Ionisation energy and band gap of films that contain selenium

I calculated the ionisation energy and band gap of 10 films that contain selenium with PBEsol in VASP, and the table below lists the results. The geometries come from an earlier relaxation with PBE.

| crystal | crystal structure | film | ionisation energy (eV) | band gap (eV) |
|---|---|---|---|---|
| CdSe(10-10) | wurtzite | 7.6 Å | 5.755 | 1.29 |
| AlAgSe2(110) | I-42d | 6.4 Å | 5.887 | 1.48 |
| Cd5Te2Se2S(11-20) | R3m | 6.7 Å | 5.575 | 1.41 |
| GeSe2(110) | I-42d | 12.9 Å | 6.133 | 1.43 |
| ZnSe(10-10) | wurtzite | 3.5 Å | 5.815 | 2.21 |
| InCuSe2(110) | I-42d | 6.2 Å | 5.226 | 0.79 |
| Ge3TeSeS(010) | Cm | 6.0 Å | 5.074 | 0.65 |
| HgSe(10-10) | P3_221 | 4.9 Å | 5.313 | 0.86 |
| CdHgSeS(11-20) | P3m1 | 6.5 Å | 5.835 | 1.44 |
| ZnCd2Se3(100) | I-4m2 | 4.3 Å | 5.745 | 1.92 |

I see the ionisation energy and the band gap rising together in most cases: a crystal with a higher ionisation energy usually has a larger band gap. GeSe2(110) does not fit this: its ionisation energy is higher than that of ZnSe(10-10) (6.133 eV against 5.815 eV), yet its band gap is smaller (1.43 eV against 2.21 eV). CdHgSeS(11-20) and ZnCd2Se3(100) are another exception: CdHgSeS(11-20) has the higher ionisation energy (5.835 eV against 5.745 eV), yet its band gap is smaller (1.44 eV against 1.92 eV). The ionisation energy hardly differs between ZnSe(10-10) (5.815 eV) and CdHgSeS(11-20) (5.835 eV), while the band gap does, 2.21 eV against 1.44 eV.